### Table of volume per atom and net spin moment per atom for crystals that contain molybdenum

For 6 crystals that contain molybdenum, I calculated the volume per atom and net spin moment per atom with r2SCAN as implemented in the unnamed code. The results are collected in the following table. I derived the mean atomic mass from the chemical formula, not from the calculations.

```json
[
  {"crystal": "Lu2WMoO8 (Immm)", "volume per atom (Å³)": 12.6, "mean atomic mass (u)": 63.14, "net moment per atom (μB)": 0.2},
  {"crystal": "InMoO4 (Cmmm)", "volume per atom (Å³)": 12.0, "mean atomic mass (u)": 45.79, "net moment per atom (μB)": 0.2},
  {"crystal": "K3MoI6 (Fm-3m)", "volume per atom (Å³)": 45.3, "mean atomic mass (u)": 97.46, "net moment per atom (μB)": 0.3},
  {"crystal": "V3MoO8 (C2/m)", "volume per atom (Å³)": 10.2, "mean atomic mass (u)": 31.40, "net moment per atom (μB)": 0.4},
  {"crystal": "Ba2MnMoO6 (I4/mmm)", "volume per atom (Å³)": 13.7, "mean atomic mass (u)": 52.15, "net moment per atom (μB)": 0.5},
  {"crystal": "Co9Mo (P-6m2)", "volume per atom (Å³)": 11.3, "mean atomic mass (u)": 62.63, "net moment per atom (μB)": 1.6}
]
```

In this set, the volume per atom is largest for K3MoI6 and smallest for V3MoO8. In general, the volume per atom is larger where the mean atomic mass is higher, though not in every case. For Lu2WMoO8 and Ba2MnMoO6, the trend is reversed: Lu2WMoO8 has the higher mean atomic mass of the two (63.14 u and 52.15 u), but the volume per atom of Lu2WMoO8 (12.6 Å³) is smaller than that of Ba2MnMoO6 (13.7 Å³).